# Table of mean nearest-neighbour distance and density for crystals that contain nitrogen

Calculations with SevenNet-l3i5 in SevenNet 0.13.0 were carried out for 12 crystals that contain nitrogen, and the resulting mean nearest-neighbour distance and density are tabulated below. Values of the mean atomic mass derive from the formula rather than from the calculations.

| crystal | structure | mean nearest-neighbour distance (Å) | mean atomic mass (u) | density (g/cm³) |
|---|---|---|---|---|
| Ta3Mo3N4 | P4mm | 2.187 | 88.7 | 12.469 |
| HfNbN2 | P4/mmm | 2.245 | 74.9 | 10.969 |
| TaVCN | R3m | 2.117 | 64.5 | 10.556 |
| NbMo7N8 | P3m1 | 2.181 | 54.8 | 8.742 |
| NbN | NiAs type | 2.252 | 53.5 | 8.007 |
| Zr6HfTiN8 | P2/m | 2.258 | 55.4 | 7.724 |
| Y3InN4 | C2/m | 2.418 | 54.7 | 6.292 |
| Ga3InN4 | Pmn2_1 | 1.986 | 47.5 | 6.200 |
| Cu4NCl | P-43m | 1.907 | 50.6 | 5.129 |
| AlGa2N3 | R3 | 1.929 | 34.7 | 5.081 |
| Al2GaAsN4 | P-42m | 1.951 | 31.8 | 4.401 |
| ScBN2 | Pmmn | 1.640 | 20.9 | 3.509 |

Crystals with a larger mean nearest-neighbour distance tend to have a higher mean atomic mass as well. An exception is NbN: its mean nearest-neighbour distance is larger than that of TaVCN (2.252 Å against 2.117 Å), yet its mean atomic mass is lower (53.5 u against 64.5 u). A mean nearest-neighbour distance of 2.418 Å is calculated for Y3InN4, the largest value in the table. The smallest, 1.640 Å, belongs to ScBN2. Despite almost equal values of mean nearest-neighbour distance, 2.187 Å for Ta3Mo3N4 and 2.181 Å for NbMo7N8, the mean atomic mass is 88.7 u for the one and 54.8 u for the other.